## Calculated density, minimum optical phonon frequency and mean nearest-neighbour distance of crystals of space group R-3m that contain tellurium

Calculations with LDA in VASP yield the density, minimum optical phonon frequency and mean nearest-neighbour distance of 7 crystals of space group R-3m that contain tellurium, which the table collects.

```
crystal	density (g/cm³)	min. optical phonon at Γ (cm⁻¹)	mean nearest-neighbour distance (Å)
GeBi2Te4	7.727	33	3.01
SnPbTe2	7.656	36	3.14
SnSb2Te4	6.720	39	3.04
CsYTe2	5.408	58	3.21
LiAlTe2	5.190	67	2.82
RbYTe2	5.140	72	3.17
SrCaTe2	4.894	92	3.16
```

The highest minimum optical phonon frequency in the table belongs to SrCaTe2, the lowest minimum optical phonon frequency to GeBi2Te4. Ranking the crystals by density gives the ranking by minimum optical phonon frequency turned upside down, with no exception.